Density of states near the Fermi level, Drude plasma energy and product of resistivity and mean free path of crystals of the CsCl type

The table below lists the density of states near the Fermi level, Drude plasma energy and product of resistivity and mean free path of 10 crystals of the CsCl type, calculated with PBE in Elk 10.4.9. All calculations used structures previously relaxed at the PBEsol level. The mean atomic mass listed was obtained from the formula of each crystal.

```json
[
  {"crystal": "TiMo", "DOS within 0.2 eV of the Fermi level (states/eV per atom)": 1.7, "mean atomic mass (u)": 72, "Drude plasma energy (eV)": 8.623, "resistivity × mean free path (×10⁻¹⁶ Ω m²)": 3.7},
  {"crystal": "GaRu", "DOS within 0.2 eV of the Fermi level (states/eV per atom)": 0.9, "mean atomic mass (u)": 85, "Drude plasma energy (eV)": 7.521, "resistivity × mean free path (×10⁻¹⁶ Ω m²)": 5.7},
  {"crystal": "AlRu", "DOS within 0.2 eV of the Fermi level (states/eV per atom)": 0.8, "mean atomic mass (u)": 64, "Drude plasma energy (eV)": 7.862, "resistivity × mean free path (×10⁻¹⁶ Ω m²)": 5.5},
  {"crystal": "NbW", "DOS within 0.2 eV of the Fermi level (states/eV per atom)": 0.6, "mean atomic mass (u)": 138, "Drude plasma energy (eV)": 8.337, "resistivity × mean free path (×10⁻¹⁶ Ω m²)": 6.7},
  {"crystal": "WMo", "DOS within 0.2 eV of the Fermi level (states/eV per atom)": 0.5, "mean atomic mass (u)": 140, "Drude plasma energy (eV)": 7.637, "resistivity × mean free path (×10⁻¹⁶ Ω m²)": 7.0},
  {"crystal": "AlNi", "DOS within 0.2 eV of the Fermi level (states/eV per atom)": 0.4, "mean atomic mass (u)": 43, "Drude plasma energy (eV)": 7.226, "resistivity × mean free path (×10⁻¹⁶ Ω m²)": 7.3},
  {"crystal": "ZrRu", "DOS within 0.2 eV of the Fermi level (states/eV per atom)": 0.3, "mean atomic mass (u)": 96, "Drude plasma energy (eV)": 4.975, "resistivity × mean free path (×10⁻¹⁶ Ω m²)": 15.6},
  {"crystal": "MgAg", "DOS within 0.2 eV of the Fermi level (states/eV per atom)": 0.3, "mean atomic mass (u)": 66, "Drude plasma energy (eV)": 8.511, "resistivity × mean free path (×10⁻¹⁶ Ω m²)": 9.1},
  {"crystal": "TiRu", "DOS within 0.2 eV of the Fermi level (states/eV per atom)": 0.3, "mean atomic mass (u)": 74, "Drude plasma energy (eV)": 4.947, "resistivity × mean free path (×10⁻¹⁶ Ω m²)": 14.6},
  {"crystal": "HfRu", "DOS within 0.2 eV of the Fermi level (states/eV per atom)": 0.2, "mean atomic mass (u)": 140, "Drude plasma energy (eV)": 4.407, "resistivity × mean free path (×10⁻¹⁶ Ω m²)": 20.8}
]
```

The highest density of states near the Fermi level in the table belonged to TiMo, at 1.7 states/eV per atom, and the lowest to HfRu, at 0.2 states/eV per atom. Crystals with a higher density of states near the Fermi level generally had a smaller product of resistivity and mean free path. The trend did not hold for GaRu compared with AlRu. Although GaRu had the higher density of states near the Fermi level (0.9 states/eV per atom versus 0.8 states/eV per atom), its product of resistivity and mean free path (5.7 ×10⁻¹⁶ Ω m²) was larger than that of AlRu (5.5 ×10⁻¹⁶ Ω m²).